This table covers 12 crystals of three elements. The columns give effective electron mass and minimum direct gap, calculated with PBE+D3(BJ) using Quantum ESPRESSO. The crystal structures were relaxed beforehand with PBEsol. The mean atomic mass column is derived from the formula alone.

| crystal | structure | electron mass (mₑ) | mean atomic mass (u) | minimum direct gap (eV) |
|---|---|---|---|---|
| CuAg3S2 | Ibam | 0.24 | 75 | 1.35 |
| BaSrO4 | Pmn2_1 | 1.10 | 48 | 2.91 |
| Cs2HgS2 | Pbam | 0.58 | 106 | 2.37 |
| RbAgO | P4/nmm | 0.68 | 70 | 0.75 |
| K4HI3 | P4/mmm | 0.39 | 67 | 3.52 |
| MgZnO2 | Pmn2_1 | 0.28 | 30 | 1.91 |
| Cs2HgTe2 | Pbam | 0.38 | 144 | 1.82 |
| Mg3Se2S | Imm2 | 0.22 | 44 | 2.79 |
| GaInO3 | R3c | 0.19 | 47 | 1.85 |
| B2PN | P-4m2 | 0.27 | 17 | 0.43 |
| Al5GaN6 | P31m | 0.29 | 24 | 3.77 |
| Al3As2P | P3m1 | 0.33 | 44 | 2.15 |

Between the minimum direct gap and the effective electron mass, this table shows no clear connection. Al5GaN6 has the largest minimum direct gap in the table, at 3.77 eV. B2PN has the smallest, at 0.43 eV.